Below are 19 crystals of three elements. The shear modulus, c-axis lattice thermal conductivity at 300 K and Debye temperature in the table come from PET-OMAD-S calculations run in UPET 0.3.1.

| crystal | structure | shear modulus (GPa) | c-axis lattice thermal conductivity at 300 K (W/(m K)) | elastic Debye temperature (K) |
|---|---|---|---|---|
| CdHgS2 | P3m1 | 14.85 | 2 | 177.13 |
| MgCd2Se3 | P3m1 | 13.48 | 4 | 184.68 |
| K4ZnP2 | R-3m | 8.26 | 1 | 208.78 |
| Bi2SeO2 | I4/mmm | 30.53 | 1 | 225.29 |
| BaLiAs | P-6m2 | 20.50 | 3 | 234.45 |
| AlIn4As5 | R3m | 26.04 | 10 | 245.93 |
| AgGaS2 | I-42d | 20.36 | 2 | 250.88 |
| Mg3HgS4 | P-4m2 | 16.66 | 1 | 253.19 |
| Ca2MgTe3 | P-3m1 | 27.02 | 4 | 259.27 |
| AlIn2As3 | P3m1 | 27.28 | 10 | 259.46 |
| Sr2CaSe3 | P-3m1 | 28.46 | 7 | 274.71 |
| BaMg2As2 | P-3m1 | 32.47 | 4 | 306.85 |
| ScInN2 | P-4m2 | 43.14 | 37 | 390.54 |
| BPS4 | I-4 | 31.23 | 17 | 436.31 |
| LuPO4 | I4_1/amd | 68.73 | 8 | 477.94 |
| InAlN2 | R-3m | 131.90 | 11 | 666.10 |
| ScAl2N3 | I-4m2 | 71.08 | 56 | 677.70 |
| TiSi2C3 | I-4m2 | 76.34 | 62 | 700.45 |
| B3AsN2 | I-4m2 | 209.64 | 54 | 1098.50 |

There is a tendency for the c-axis lattice thermal conductivity at 300 K to be higher where the Debye temperature is higher. Mg3HgS4 and MgCd2Se3 go against this: the Debye temperature of Mg3HgS4 is higher (253.19 K against 184.68 K), yet its c-axis lattice thermal conductivity at 300 K is lower (1 W/(m K) against 4 W/(m K)). For the 4 crystals that contain nitrogen, the mean c-axis lattice thermal conductivity at 300 K comes to 40 W/(m K), compared with 9 W/(m K) for all other entries.